Calculated ionisation energy and band gap across films that contain magnesium

For 10 films that contain magnesium, the table gives the ionisation energy and band gap that Quantum ESPRESSO yields at the PBEsol level.

| crystal | crystal structure | film | ionisation energy (eV) | band gap (eV) |
|---|---|---|---|---|
| ScAlMgO4(11-20) | R3m | 6.5 Å | 5.861 | 3.70 |
| MgZn3S4(100) | Pmn2_1 | 3.8 Å | 6.366 | 3.18 |
| Mg2ZnBeO4(110) | – | 8 Å, Be at the surface | 5.608 | 2.59 |
| MgZn3O4(11-20) | R3m | 4.8 Å | 5.736 | 1.82 |
| Mg2HgTe2Se(100) | Imm2 | 6.7 Å | 5.406 | 1.57 |
| MgZn2Te2Se(010) | Imm2 | 8.6 Å | 5.377 | 1.50 |
| SrMg2Bi2(11-20) | P-3m1 | 4.8 Å | 4.433 | 1.26 |
| MgZn2P2(11-20) | P-3m1 | 9.8 Å | 4.603 | 0.56 |
| Mg3Zn2O5(100) | C2/m | 8.7 Å | 4.203 | 0.17 |
| KMg3In2Bi3(100) | – | 7 Å, In at the surface | 4.526 | 0.15 |

A larger band gap tends to go with a higher ionisation energy in this set. An exception is ScAlMgO4(11-20), whose band gap of 3.70 eV is larger than that of MgZn3S4(100) (3.18 eV), while its ionisation energy, 5.861 eV, is lower than that of MgZn3S4(100), 6.366 eV. Of all entries, MgZn3S4(100) has the highest ionisation energy, at 6.366 eV, and Mg3Zn2O5(100) has the lowest, at 4.203 eV.